### The volume per atom and density of crystals of space group P3m1 from calculation

Calculations with GPAW at the MS2 level supply the volume per atom and density of the 17 crystals of space group P3m1 assembled in the table. The mean atomic mass requires no calculation, since it is fixed by the formula of each crystal.

| crystal | volume per atom (Å³) | density (g/cm³) | mean atomic mass (u) |
|---|---|---|---|
| Ga3AsP2 | 21.4 | 4.467 | 58 |
| SiGe2Sn | 24.7 | 4.906 | 73 |
| Cd2TeSe | 31.3 | 5.722 | 108 |
| InBN2 | 10.3 | 6.172 | 38 |
| ScAlN2 | 12.4 | 3.351 | 25 |
| AlGaSbP | 24.7 | 4.186 | 62 |
| AlIn2AsP2 | 24.6 | 4.427 | 66 |
| Ga3SbAs2 | 24.8 | 5.360 | 80 |
| Al2GaAs3 | 23.0 | 4.199 | 58 |
| GaInP2 | 23.1 | 4.428 | 62 |
| ScInN2 | 14.9 | 5.231 | 47 |
| Cd3Te2Se | 32.3 | 5.758 | 112 |
| GaBP2 | 15.9 | 3.712 | 36 |
| Si6GeSn5 | 26.0 | 4.447 | 70 |
| In3AsP2 | 26.5 | 5.032 | 80 |
| ScGaN2 | 13.1 | 4.521 | 36 |
| AlIn3SbAs3 | 28.2 | 5.275 | 90 |

The volume per atom spans the range from 10.3 Å³ for InBN2 to 32.3 Å³ for Cd3Te2Se. On the whole, the volume per atom and the mean atomic mass rise together: where the volume per atom is larger, the mean atomic mass is usually higher too. One pair that goes against it is AlGaSbP and AlIn2AsP2. Although AlGaSbP has the larger volume per atom, 24.7 Å³ compared with 24.6 Å³, its mean atomic mass of 62 u is lower than the 66 u of AlIn2AsP2.